# Calculated band gap, formation energy and mean nearest-neighbour distance of crystals that contain aluminium

The band gap, formation energy and mean nearest-neighbour distance of the 8 crystals that contain aluminium in the following table are calculated values, obtained with SG4 as implemented in VASP.

\begin{tabular}{lrrr}
\hline
crystal & band gap (eV) & formation energy (eV/atom) & mean nearest-neighbour distance (Å) \\
\hline
AlAgSeS (I2\_12\_12\_1) & 1.49 & -0.5990 & 2.36 \\
AlAgS2 (P-4m2) & 1.49 & -0.6481 & 2.33 \\
AlCuSeS (I2\_12\_12\_1) & 1.32 & -0.6482 & 2.30 \\
Al2Ga3As5 (Imm2) & 1.03 & -0.3050 & 2.45 \\
AlCuS2 (Pmn2\_1) & 0.32 & -0.6660 & 2.22 \\
Al5Cu (I4/mcm) & 0.00 & -0.0199 & 2.57 \\
AlInPt6 (P4/mmm) & 0.00 & -0.5387 & 2.73 \\
AlInAu6 (P4/mmm) & 0.00 & -0.1706 & 2.84 \\
\hline
\end{tabular}

There is a general tendency for the mean nearest-neighbour distance to be smaller in crystals whose band gap is larger. This is not without exceptions. AlAgSeS, whose band gap of 1.49 eV is larger than that of AlCuS2 (0.32 eV), has a mean nearest-neighbour distance of 2.36 Å, which is larger than the 2.22 Å of AlCuS2. For the 4 crystals that contain sulfur, the mean band gap comes to 1.16 eV, and for the others to 0.26 eV.